Energy above the bulk and band gap of sheets that contain sulfur

Below you will find 6 sheets that contain sulfur with their energy above the bulk and band gap, all of them computed with LDA in SIESTA 5.4.2.

```
crystal          form  energy above the bulk (J/m²)  band gap (eV)
ZrS2         3 layers                          0.31          0.762
Ta2ZnS4      2 layers                          0.32          0.000
NbS2         4 layers                          0.34          0.000
MoTeS        2 layers                          0.49          0.000
Pt2TeS   single layer                          0.67          0.000
ZnIn2S4      2 layers                          0.71          0.000
```

Looking down the columns, the crystals with the larger band gap usually have the lower energy above the bulk.